This report covers 6 crystals of space group P4/mmm that contain tellurium. Their maximum zone-centre phonon frequency without LO shift, Fermi velocity and volume per atom were obtained from PBEsol calculations carried out in SIESTA and are given in the following table.

| crystal | max. phonon at Γ, no LO shift (cm⁻¹) | mean Fermi velocity (×10⁵ m/s) | volume per atom (Å³) |
|---|---|---|---|
| HgGeTeS | 173 | 5.893 | 23.51 |
| NbTeF2 | 550 | 4.707 | 22.14 |
| TeSe | 160 | 14.644 | 26.83 |
| MgCdTe2 | 169 | 4.124 | 26.87 |
| CdSnTe2 | 112 | 6.646 | 29.34 |
| Cd2TeSe | 153 | 4.554 | 24.94 |

Of the crystals in the table, CdSnTe2 has the largest volume per atom, at 29.34 Å³, and NbTeF2 the smallest, at 22.14 Å³. Crystals with a larger volume per atom tend to have a lower maximum zone-centre phonon frequency without LO shift, although the relation is not strict. MgCdTe2 and Cd2TeSe form an exception: the larger volume per atom belongs to MgCdTe2 (26.87 Å³, compared with 24.94 Å³), whereas its maximum zone-centre phonon frequency without LO shift (169 cm⁻¹) is higher than that of Cd2TeSe (153 cm⁻¹). Averaged over the 3 crystals that contain cadmium, the volume per atom is 27.05 Å³. For the remaining crystals the mean is 24.16 Å³.